## Films with (100) faces that contain gallium: work function and density of states near the Fermi level

Below are 12 films with (100) faces that contain gallium. For each, work function and density of states near the Fermi level were computed with r2SCAN in VASP 6.6.1. PBEsol was used for the relaxation that preceded these calculations.

```
crystal	crystal structure	film	work function (eV)	DOS within 0.2 eV of the Fermi level (states/eV per atom)
Ga2BSb2As(100)	Imm2	5.9 Å	4.731	0.128
GaIn4Te5(100)	C2/m	18.6 Å	4.424	0.386
Mn2Ga5(100)	P4/mbm	8.7 Å	4.214	0.474
ZrGa3(100)	–	10 Å, Ga at the surface	4.267	0.544
MgMn2GaGe2(100)	–	8 Å, Ga at the surface	4.704	0.555
MnGaNi2(100)	I4/mmm	7.5 Å	4.447	0.557
Zr5Ga9Cd6(100)	–	10 Å, Cd at the surface	4.157	0.583
GaMoAs(100)	I4mm	6.6 Å	4.501	0.701
TiGa3(100)	I4/mmm	5.6 Å	4.391	0.752
Ti3AlGaSn(100)	–	8 Å, Sn at the surface	4.150	0.816
Ti3Al2Ga(100)	–	8 Å, Al at the surface	4.024	1.077
Zr3Ga2(100)	P4/mbm	7.3 Å	3.776	1.314
```

The density of states near the Fermi level of Zr3Ga2(100) is the highest here, at 1.314 states/eV per atom. That of Ga2BSb2As(100) is the lowest, at 0.128 states/eV per atom. Where the work function is larger, the density of states near the Fermi level is mostly lower. GaMoAs(100) breaks the tendency. With 4.501 eV, its work function is larger than the 4.214 eV of Mn2Ga5(100). Its density of states near the Fermi level of 0.701 states/eV per atom is higher than the 0.474 states/eV per atom of Mn2Ga5(100). The crystals that contain titanium, 3 of them, have a mean density of states near the Fermi level of 0.882 states/eV per atom. For those that do not, it is 0.582 states/eV per atom.